Below are the Poisson's ratio, elastic constant C12 and volume per atom of 13 crystals of three elements, as calculated using PBEsol in the unnamed plane-wave code.

```
crystal            Poisson's ratio  C12 (GPa)  volume per atom (Å³)
CdSiAs2 (I-42d)             0.2922      50.62                23.651
ZnPbP2 (I-42d)              0.2759      50.17                23.492
ScInS2 (P6_3/mmc)           0.2456      29.12                21.438
In2FeS4 (spinel)            0.3195      63.04                20.674
Ni3Sn2Te2 (R-3m)            0.3065      60.71                18.618
TiNbMo2 (F-43m)             0.3712     151.50                15.791
Cd2HgO3 (R-3m)              0.4455      75.92                14.931
Ti3Ru2W (P4/mmm)            0.3086     161.03                14.598
Al2CuPt (P3m1)              0.3570     108.56                14.359
Hf4CN2 (I-4m2)              0.2880     207.82                13.315
NaBiO3 (R3c)                0.2579      61.02                13.297
Al3Co4Si (R3)               0.2872     127.29                11.409
MgGeN2 (R-3m)               0.1925     113.56                 9.462
```

There is a general tendency for the volume per atom to be smaller where the elastic constant C12 is higher. This does not hold for every pair. TiNbMo2 has the higher elastic constant C12 (151.50 GPa against 61.02 GPa for NaBiO3), yet its volume per atom is larger: 15.791 Å³ against 13.297 Å³. Ti3Ru2W and MgGeN2 are a further exception: Ti3Ru2W has the higher elastic constant C12 (161.03 GPa against 113.56 GPa), yet its volume per atom, at 14.598 Å³, is larger than that of MgGeN2 at 9.462 Å³. CdSiAs2 shows the largest volume per atom in the table, at 23.651 Å³, whilst MgGeN2 shows the smallest, at 9.462 Å³.